## A table of volume per atom and density for crystals of space group C2/m that contain selenium

For this table we took 17 crystals of space group C2/m that contain selenium and ran SevenNet-l3i5 calculations in SevenNet to get their volume per atom and density. The mean atomic mass column came from the formulas, not from the calculations.

| crystal | mean atomic mass (u) | volume per atom (Å³) | density (g/cm³) |
|---|---|---|---|
| Sr2PtSeO6 | 54.5 | 15.364 | 5.89 |
| Co2NiSe4 | 70.3 | 16.522 | 7.07 |
| V2CoSe4 | 68.1 | 16.965 | 6.67 |
| Bi8TeSe3O8 | 108.2 | 19.497 | 9.22 |
| Mg2ZnCdSe4 | 67.8 | 21.321 | 5.28 |
| TiNb3Se8 | 79.9 | 22.452 | 5.91 |
| Cd5Se3S2 | 86.3 | 22.665 | 6.32 |
| PdTeSe | 104.3 | 22.888 | 7.57 |
| Ge8Te3Se2S3 | 76.1 | 23.565 | 5.36 |
| KAg3Se2 | 86.8 | 25.048 | 5.75 |
| TiSn3Se4S4 | 70.7 | 25.373 | 4.63 |
| Sc2Ge3Te3Se3 | 84.3 | 25.612 | 5.47 |
| Sn7Se5S2 | 92.1 | 26.947 | 5.68 |
| CdPb5Se2S4 | 119.5 | 27.047 | 7.34 |
| SnPb5Se2S4 | 120.1 | 27.720 | 7.19 |
| Ba2LaNbSe6 | 98.0 | 31.092 | 5.24 |
| La3Se4Br | 101.6 | 32.463 | 5.20 |

We saw volume per atom follow mean atomic mass in the main, so that a higher mean atomic mass usually went with a larger volume per atom. One exception was Bi8TeSe3O8 against TiSn3Se4S4. Bi8TeSe3O8 had the higher mean atomic mass (108.2 u against 70.7 u), yet its volume per atom was smaller, 19.497 Å³ against 25.373 Å³.